The mean nearest-neighbour distance and density given here for 7 crystals that contain zirconium are calculated values (MACE-MPA-0+D3(BJ), MACE 0.3.16). Unlike the other columns, the mean atomic mass was derived from the formula.

```
crystal     structure  mean atomic mass (u)  mean nearest-neighbour distance (Å)  density (g/cm³)
ZrBr4            P2/c                    82                                 2.56            4.258
LaZrNO2    I2_12_12_1                    55                                 2.19            6.469
SrZrO3            R3c                    45                                 2.18            5.304
ZrSnO4        P-42_1m                    46                                 2.09            5.925
ZrO2         P4_2/nmc                    41                                 2.09            5.916
CaZrAl2O6      P4/mmm                    28                                 1.97            4.775
ZrGeO4         Pmn2_1                    38                                 1.96            5.568
```

With some exceptions, the crystals with a higher mean atomic mass are also those with a larger mean nearest-neighbour distance. ZrSnO4 and SrZrO3 do not follow this trend. ZrSnO4 has the higher mean atomic mass (46 u against 45 u), but its mean nearest-neighbour distance is smaller (2.09 Å against 2.18 Å). The mean nearest-neighbour distance ranges from 1.96 Å for ZrGeO4 to 2.56 Å for ZrBr4.